# Computed density, density of states near the Fermi level, mean nearest-neighbour distance and Fermi velocity of selected crystals that contain boron

This table collects calculated density, density of states near the Fermi level, mean nearest-neighbour distance and Fermi velocity for 6 crystals that contain boron, obtained with r2SCAN in VASP.

```
crystal,density (g/cm³),DOS within 0.2 eV of the Fermi level (states/eV per atom),mean nearest-neighbour distance (Å),mean Fermi velocity (×10⁵ m/s)
Mo2BC (R-3m),8.2,0.4,2.180,4.2
Ru2BC (R-3m),9.3,0.4,2.163,4.8
FeB (Cmcm),6.9,0.5,1.963,3.9
GaBC (P-6m2),4.7,0.3,1.961,7.8
VBC (P-6m2),5.3,0.5,1.852,4.1
BSbN2 (R3m),6.3,0.2,1.730,5.2
```

- Mo2BC has the largest mean nearest-neighbour distance in the table, 2.180 Å, and BSbN2 has the smallest, 1.730 Å.
- The density and the mean nearest-neighbour distance tend to rise together: a higher density usually goes with a larger mean nearest-neighbour distance.
- Compared with GaBC, BSbN2 has a higher density (6.3 g/cm³ against 4.7 g/cm³) but a smaller mean nearest-neighbour distance (1.730 Å against 1.961 Å), which runs against the trend.